For 14 point defects in crystals that contain bismuth, the outward shift of the neighbours and maximum shift of a host atom were calculated in the unnamed code at the r2SCAN+D3(BJ) level and are listed below.

```
crystal       crystal structure                                                       defect  mean outward shift of neighbours (Å)  max. shift of a host atom (Å)
BiCl                       C2/m                   Bi vacancy (3-fold site), cell of 23 atoms                                 −0.28                            1.6
Bi2Sb2Te3Se3                R3m                   Se vacancy (site 2 of 3), cell of 29 atoms                                 −0.11                            0.6
BaAgBi                 P6_3/mmc                                 Ag vacancy, cell of 23 atoms                                 −0.06                            0.1
Bi2TeSe2                   R-3m                                 Se vacancy, cell of 34 atoms                                 −0.11                            0.1
Bi3SbTe6                     Pm                   Bi vacancy (site 3 of 3), cell of 29 atoms                                  0.00                            0.7
GaBiO3                      R3c                                  O vacancy, cell of 29 atoms                                 −0.06                            0.5
BiSb5Te9                     Cm                   Te vacancy (site 4 of 9), cell of 29 atoms                                 −0.17                            0.5
Bi3SbTe5Se                  R3m                   Bi vacancy (site 2 of 3), cell of 29 atoms                                 −0.04                            0.3
Bi3Sb3Te5Se4                 Cm  Bi-on-Te antisite (next to 1 Bi and 2 Sb), cell of 30 atoms                                 −0.15                            0.3
KBi2SbO6                     R3                   Bi vacancy (site 1 of 2), cell of 39 atoms                                  0.33                            1.0
BiSb5Te6Se3                  Cm                   Te vacancy (site 5 of 6), cell of 44 atoms                                 −0.16                            0.4
TaBiS4                       Cm                                 Bi vacancy, cell of 35 atoms                                  0.02                            0.9
Bi3Se4                     R-3m            Bi-on-Se antisite (3-fold site), cell of 28 atoms                                 −0.03                            0.2
Bi2Sb4Te9                    Cm                   Bi vacancy (site 2 of 2), cell of 29 atoms                                  0.04                            0.6
```

The largest outward shift of the neighbours in the table belongs to the Bi vacancy in KBi2SbO6 (0.33 Å), the smallest to the Bi vacancy in BiCl (−0.28 Å). Across these crystals, maximum shift of a host atom shows no clear dependence on outward shift of the neighbours.